For 14 crystals of space group F-43m, the bulk modulus and volume per atom given here were obtained from PET-OMAD-S calculations carried out with UPET 0.3.1. The column of mean atomic masses is taken from the formulas and does not come from the calculations.

```
crystal	mean atomic mass (u)	bulk modulus (GPa)	volume per atom (Å³)
CsRbSnI6	122	12	42.173
Cd8Te6SeS	111	43	32.169
MgAgPdSn	89	98	17.428
Li2InAg	59	49	17.047
Li2AgSn	60	52	17.003
Li2AuSn	82	63	16.632
LiMgCdPd	63	72	16.468
TiNbMo2	83	188	15.768
Li2PdSb	61	71	15.593
TaCuW2	153	230	15.274
Li2CuSn	49	56	14.954
TiAlAgIr	94	176	14.918
AlAgPtRu	108	199	14.555
Li2GaPt	70	87	13.417
```

At one end of the range stands TaCuW2, whose bulk modulus of 230 GPa is the highest in the table, and at the other end CsRbSnI6, with 12 GPa. There is a general tendency for the volume per atom to be smaller in crystals whose bulk modulus is higher. MgAgPdSn and Li2CuSn go against this: MgAgPdSn has the higher bulk modulus of the two (98 GPa against 56 GPa), yet its volume per atom is larger (17.428 Å³ against 14.954 Å³). For the 7 crystals that contain lithium, the mean bulk modulus comes to 64 GPa, and for the others to 135 GPa.

The calculations do not establish that each of these crystals can be made, and some of them have so far existed only on paper.